**Density, density of states near the Fermi level and volume per atom for a set of crystals of space group Immm**

For 9 crystals of space group Immm, the density, density of states near the Fermi level and volume per atom were calculated with PBEsol, using VASP 6.6.1. The values are given in the table below.

```
crystal	density (g/cm³)	DOS within 0.2 eV of the Fermi level (states/eV per atom)	volume per atom (Å³)
Zr4MoN5	7.73	0.435	11.40
Sb2S3	5.13	0.574	21.98
ZrNb2N3	8.08	0.385	10.92
ZrW2C3	12.55	0.437	10.91
Sr3Al2Si2	3.26	0.309	27.11
Fe3Co	8.54	0.615	11.01
VW2N3	13.25	0.686	9.62
Ti4NbN5	6.16	0.433	9.56
NbPS	5.48	0.598	15.76
```

A larger volume per atom tends to go with a lower density in this table. Fe3Co and Ti4NbN5 run against this tendency. Although Fe3Co has the larger volume per atom (11.01 Å³, compared with 9.56 Å³ for Ti4NbN5), its density of 8.54 g/cm³ is higher than the 6.16 g/cm³ of Ti4NbN5. Fe3Co is the denser of the two although its volume per atom is larger. This is explained by the heavier atoms of Fe3Co, with a mean atomic mass of 57 u against 35 u for Ti4NbN5. Since density is the mean atomic mass divided by the volume per atom, the larger mass outweighs the larger volume. The largest volume per atom in the table is found for Sr3Al2Si2 (27.11 Å³), the smallest for Ti4NbN5 (9.56 Å³). ZrNb2N3 and ZrW2C3 have nearly the same volume per atom (10.92 Å³ and 10.91 Å³), but clearly different values of the density (8.08 g/cm³ and 12.55 g/cm³).